Below are 9 films with (10-11) faces. For each one the table gives the band gap, electron affinity and ionisation energy, as calculated with HSE06@PBE in GPAW. The structures used here had been relaxed beforehand with a different method, PBE.

```
crystal          crystal structure              film  band gap (eV)  electron affinity (eV)  ionisation energy (eV)
Ga2O3(10-11)                  R-3c             8.4 Å            3.4                   5.349                   8.740
LiNbO3(10-11)                  R-3            17.3 Å            5.6                   3.007                   8.597
AlGaO3(10-11)                  R-3            16.3 Å            4.3                   4.120                   8.429
In2O3(10-11)                  R-3c             9.2 Å            2.2                   5.767                   7.967
In2S3(10-11)                  R-3c             8.2 Å            2.2                   5.165                   7.350
BaAg2S2(10-11)               P-3m1            13.5 Å            1.9                   3.667                   5.613
CaZn2As2(10-11)              P-3m1            12.9 Å            1.5                   3.587                   5.050
Hf2P2S(10-11)                P-3m1             6.2 Å            1.0                   2.958                   3.921
C(10-11)                  P6_3/mmc  16.4 Å, H-capped            2.8                   0.717                   3.494
```

For electron affinity, the extremes are In2O3(10-11) (5.767 eV), with the largest value, and C(10-11) (0.717 eV), with the smallest value. In most cases, the crystals with a higher ionisation energy also show a larger electron affinity. Exceptions exist. Take LiNbO3(10-11): its ionisation energy, 8.597 eV, is higher than that of In2S3(10-11), 7.350 eV. Yet its electron affinity, 3.007 eV, is smaller than that of In2S3(10-11), 5.165 eV. On average, the electron affinity is 4.561 eV for the 4 crystals that contain oxygen, and 3.219 eV for the others.